Listed below are the magnetocrystalline anisotropy per volume, mean nearest-neighbour distance, density and maximum atomic spin moment of 9 crystals of space group P4/mmm that contain nickel. None of the values is taken from experiment: each was calculated with PBEsol, with VASP used for the runs.

```
crystal,"magnetic anisotropy per volume, positive for an easy axis (MJ/m³)",mean nearest-neighbour distance (Å),density (g/cm³),max. spin moment of an atom (μB)
GaCo4Ni3,1.8,2.4422,9.3,1.520
Co2NiAg,1.8,2.5291,9.9,1.726
Co2NiPt,4.6,2.5311,13.2,1.778
Mn4Al5Ni,1.6,2.5423,5.5,2.222
FeCoNi2,0.3,2.4402,9.1,2.691
Fe2CoNi4Pd,0.4,2.4751,9.5,2.845
FeNi2Pd,0.3,2.5495,9.8,2.986
FeNiPd2,-0.5,2.6188,10.5,3.142
Mn4Co3Ni,0.0,2.4438,8.4,3.144
```

If the crystals are compared pairwise, the one with the larger maximum atomic spin moment mostly has the lower magnetocrystalline anisotropy per volume. If Co2NiPt is compared with GaCo4Ni3, the tendency is seen to be reversed. The maximum atomic spin moment of Co2NiPt (1.778 μB) is larger than that of GaCo4Ni3 (1.520 μB), whereas its magnetocrystalline anisotropy per volume (4.6 MJ/m³) is higher than that of GaCo4Ni3 (1.8 MJ/m³).

If the crystals that contain iron are taken separately, 4 in number, their mean magnetocrystalline anisotropy per volume is found to be 0.1 MJ/m³, compared with 2.0 MJ/m³ for the remainder. At one end of the range lies Co2NiPt, whose magnetocrystalline anisotropy per volume of 4.6 MJ/m³ is the highest in the table. At the other end lies FeNiPd2, with -0.5 MJ/m³.